Crystals of space group P4/mmm: computed volume per atom, density and shear modulus

We calculate the volume per atom, density and shear modulus of 17 crystals of space group P4/mmm with MACE-MPA-0, using MACE 0.3.16, and collect the results in the table below.

\begin{tabular}{lrrr}
\hline
crystal & volume per atom (Å³) & density (g/cm³) & shear modulus (GPa) \\
\hline
GeSiC2 & 9.83 & 5.3 & 136.63 \\
ZrVC2 & 11.15 & 6.2 & 151.64 \\
Fe4CoNi2Cu & 11.62 & 8.3 & 61.26 \\
AlGaFe2Co4 & 11.75 & 7.8 & 97.15 \\
InNi6Sn & 12.98 & 9.4 & 75.15 \\
Pt2B & 13.07 & 17.0 & 63.02 \\
TaCo2Ru & 13.09 & 12.7 & 111.07 \\
HfTaPb2O6 & 14.04 & 10.3 & 64.66 \\
FeNiAu2 & 14.95 & 14.1 & 50.14 \\
TaAl2Rh & 15.19 & 9.2 & 59.93 \\
InNiCuAg & 15.32 & 9.3 & 28.57 \\
Pt2SeO & 15.51 & 13.0 & 14.41 \\
Al4NiCu & 15.76 & 4.0 & 51.27 \\
NbRu & 16.02 & 10.1 & 58.45 \\
Ca3GaN3 & 16.49 & 3.3 & 38.85 \\
BaCdO2 & 18.00 & 6.5 & 34.68 \\
CsSnI2Br & 46.68 & 4.2 & 8.26 \\
\hline
\end{tabular}

In most cases a higher shear modulus comes with a smaller volume per atom. A comparison of TaCo2Ru and Fe4CoNi2Cu runs against this tendency. TaCo2Ru has the higher shear modulus of the two (111.07 GPa against 61.26 GPa), while its volume per atom (13.09 Å³) is larger than that of Fe4CoNi2Cu (11.62 Å³). The shear modulus spans from 8.26 GPa for CsSnI2Br to 151.64 GPa for ZrVC2.